For 16 crystals of space group Pm, the minimum direct gaps were calculated with SCAN. The calculations were done in VASP 6.6.1. The table shows the results. The crystal structures had been relaxed with r2SCAN before these calculations. The mean atomic mass depends only on the chemical formula. It is therefore not a calculated property.

```
crystal     minimum direct gap (eV)  mean atomic mass (u)
GaInAsP                         0.5                  72.6
Si3Ge12Sn                       0.2                  67.2
AlIn2AsN4                       0.8                  48.4
Zr3TiSe2O6                      1.4                  48.0
NaAuH2S2                        1.3                  47.7
Ta2NbVO10                       1.9                  47.6
ZrHfGe2O8                       4.6                  45.2
TiWO5                           1.9                  44.5
TaNb2AsO10                      1.1                  43.0
ZrHfTi2O8                       3.3                  41.1
AlIn2BN4                        1.3                  40.4
ZrHfSi2O8                       4.8                  37.8
SiGe5N8                         3.0                  35.9
NaAgH2S2                        2.0                  32.8
NaCuH2S2                        1.9                  25.4
NaLiH2S2                        3.8                  16.0
```

The table spans values of the minimum direct gap from 0.2 eV to 4.8 eV. The top value is found for ZrHfSi2O8. The bottom value is found for Si3Ge12Sn. In most cases, a larger minimum direct gap goes with a lower mean atomic mass. Comparing ZrHfGe2O8 and NaCuH2S2 shows an exception. The minimum direct gap is larger for ZrHfGe2O8 (4.6 eV) than for NaCuH2S2 (1.9 eV). The mean atomic mass, however, is higher for ZrHfGe2O8 (45.2 u) than for NaCuH2S2 (25.4 u). Likewise, Ta2NbVO10 and AlIn2BN4 go against the tendency. The minimum direct gap is larger for Ta2NbVO10 (1.9 eV) than for AlIn2BN4 (1.3 eV). The mean atomic mass of Ta2NbVO10 (47.6 u) is nevertheless higher than that of AlIn2BN4 (40.4 u). In the series NaCuH2S2 1.9 eV, NaAgH2S2 2.0 eV, NaAuH2S2 1.3 eV, one element is replaced by the next one down its group. The minimum direct gap rises at some steps and falls at others. The mean minimum direct gap differs between two groups. It is 4.2 eV for the 3 crystals that contain hafnium. It is 1.6 eV for the others.